Crystals that contain gallium: transverse speed of sound, elastic constant C12 and density

The table lists transverse speed of sound, elastic constant C12 and density for 8 crystals that contain gallium, calculated with PET-OMAD-S in UPET 0.3.1.

```
crystal	structure	transverse speed of sound (km/s)	C12 (GPa)	density (g/cm³)
Al2Ga3InN6	P-4m2	4.022	61.03	5.467
Ga3InB2P6	P-4m2	3.607	41.78	4.173
GaMo6Sb	Pm-3	3.478	121.86	10.275
YGa2	P6/mmm	2.938	53.70	6.264
Ga2AsP	P3m1	2.902	51.05	4.768
LiGaSnS4	I-4	2.066	10.69	3.385
GaPt6Pb	P4/mmm	1.651	177.50	19.008
AgGaS2	P3m1	1.531	67.42	5.458
```

The data show a tendency for elastic constant C12 to increase with density: entries with a higher density mostly have a higher elastic constant C12. YGa2 and AgGaS2 do not follow this tendency. YGa2 has the higher density (6.264 g/cm³ against 5.458 g/cm³), but its elastic constant C12 is lower (53.70 GPa against 67.42 GPa).